We calculated the density, effective hole mass and Young's modulus of 8 crystals of space group P1 with PBE. The calculations were run in the unnamed plane-wave code, and the results are collected in the table below.

```
crystal       density (g/cm³)  hole mass (mₑ)  Young's modulus (GPa)
Y2TaNbO8                 6.57           1.875                    193
Zn4SiGe3N8               5.34           1.171                    199
Al5InSbAs3P2             3.73           0.270                     91
Y2AlGa2InN6              5.34           1.543                    146
HfSi4PbN8                6.30           1.209                    221
Ga2TeS2                  4.07           0.946                     41
Al3GaIn2N6               5.19           0.521                    232
Ga4Te5S                  4.98           0.671                     36
```

The highest density in the table belongs to Y2TaNbO8 (6.57 g/cm³). The lowest density belongs to Al5InSbAs3P2 (3.73 g/cm³). Broadly, the effective hole mass follows the density: a higher density mostly goes with a larger effective hole mass. Al3GaIn2N6 and Ga2TeS2 show an exception. The density is higher for Al3GaIn2N6 (5.19 g/cm³, against 4.07 g/cm³ for Ga2TeS2), yet the effective hole mass of Al3GaIn2N6 is smaller: 0.521 mₑ against 0.946 mₑ.